**Volumes per atom across a set of crystals that contain phosphorus**

The table gives calculated values of the volumes per atom for 15 crystals that contain phosphorus. The calculations were done in MACE 0.3.16 with MACE-MPA-0. It should be said that the mean atomic mass is taken from the formula and not from the calculations.

```json
[
  {"crystal": "MoP4", "structure": "C2/c", "volume per atom (Å³)": 16.0, "mean atomic mass (u)": 44.0},
  {"crystal": "Cr2AsP", "structure": "Pmn2_1", "volume per atom (Å³)": 13.4, "mean atomic mass (u)": 52.5},
  {"crystal": "In5BP3N3", "structure": "Cm", "volume per atom (Å³)": 18.4, "mean atomic mass (u)": 60.0},
  {"crystal": "AlIn3PN3", "structure": "P3m1", "volume per atom (Å³)": 16.6, "mean atomic mass (u)": 55.6},
  {"crystal": "BPSO3", "structure": "P1", "volume per atom (Å³)": 13.3, "mean atomic mass (u)": 20.3},
  {"crystal": "In6Sb3AsP2", "structure": "P31m", "volume per atom (Å³)": 31.6, "mean atomic mass (u)": 99.3},
  {"crystal": "RbPH2O4", "structure": "I-42d", "volume per atom (Å³)": 13.6, "mean atomic mass (u)": 22.8},
  {"crystal": "Si2P2O", "structure": "I4/mmm", "volume per atom (Å³)": 18.9, "mean atomic mass (u)": 26.8},
  {"crystal": "AlGaAsP", "structure": "Pmm2", "volume per atom (Å³)": 22.1, "mean atomic mass (u)": 50.7},
  {"crystal": "Ga2In4AsP5", "structure": "Cm", "volume per atom (Å³)": 25.2, "mean atomic mass (u)": 69.0},
  {"crystal": "Ga2SbP", "structure": "Pmn2_1", "volume per atom (Å³)": 25.1, "mean atomic mass (u)": 73.0},
  {"crystal": "Ga3PN2", "structure": "P6_3mc", "volume per atom (Å³)": 14.4, "mean atomic mass (u)": 44.7},
  {"crystal": "Pd8PI", "structure": "P-4", "volume per atom (Å³)": 16.6, "mean atomic mass (u)": 100.9},
  {"crystal": "AlGa3As2P2", "structure": "Cm", "volume per atom (Å³)": 22.2, "mean atomic mass (u)": 56.0},
  {"crystal": "In3P2N", "structure": "P3m1", "volume per atom (Å³)": 22.8, "mean atomic mass (u)": 70.1}
]
```

Crystals with a larger volume per atom mostly have a higher mean atomic mass as well, although this is a tendency and not a strict rule. AlGa3As2P2 and Pd8PI go against this tendency. AlGa3As2P2 has the larger volume per atom of the two (22.2 Å³ against 16.6 Å³), but its mean atomic mass (56.0 u) is lower than that of Pd8PI (100.9 u). The same kind of deviation appears for Si2P2O and Cr2AsP. The volume per atom of Si2P2O is larger (18.9 Å³ against 13.4 Å³), while its mean atomic mass, 26.8 u, is lower than the value of 52.5 u for Cr2AsP.